## Crystals that contain tungsten, density, transverse speed of sound and volume per atom

For each of 12 crystals that contain tungsten, the table gives density, transverse speed of sound and volume per atom. These are PBE results obtained with SIESTA 5.4.2.

```
crystal,structure,density (g/cm³),transverse speed of sound (km/s),volume per atom (Å³)
TaW,CsCl type,17.7,2.13,17.1
NiPtW2,Pmmm,17.7,2.34,14.6
AlW3,Pm-3n,15.3,3.04,15.7
HfWO4,P4/mmm,11.2,3.18,10.6
WMoCO,P3m1,10.4,2.70,12.3
AgWO3,cubic perovskite,9.2,2.71,12.2
NbWO4,Cmmm,8.1,3.85,11.7
TiNbW2O8,Pmmm,7.7,3.72,11.4
WO3,ReO3 type,6.9,4.29,14.0
WO3,P6/mmm,6.3,4.25,15.3
TiAl6W,P4/mmm,5.3,4.18,15.5
WS3,ReO3 type,4.5,3.02,25.7
```

The highest transverse speed of sound belongs to WO3 (ReO3 type), at 4.29 km/s. The lowest belongs to TaW, at 2.13 km/s. As a tendency, density is lower in crystals whose transverse speed of sound is higher. Compare NbWO4 and WS3: transverse speed of sound 3.85 km/s against 3.02 km/s, density 8.1 g/cm³ against 4.5 g/cm³. Here the higher transverse speed of sound comes with a density that is higher. The same departure occurs for AlW3 relative to WMoCO: with transverse speed of sound at 3.04 km/s against 2.70 km/s, the density of AlW3 is higher, at 15.3 g/cm³ against 10.4 g/cm³. AlW3 and WS3 have nearly the same transverse speed of sound (3.04 km/s and 3.02 km/s) but clearly different densities (15.3 g/cm³ and 4.5 g/cm³).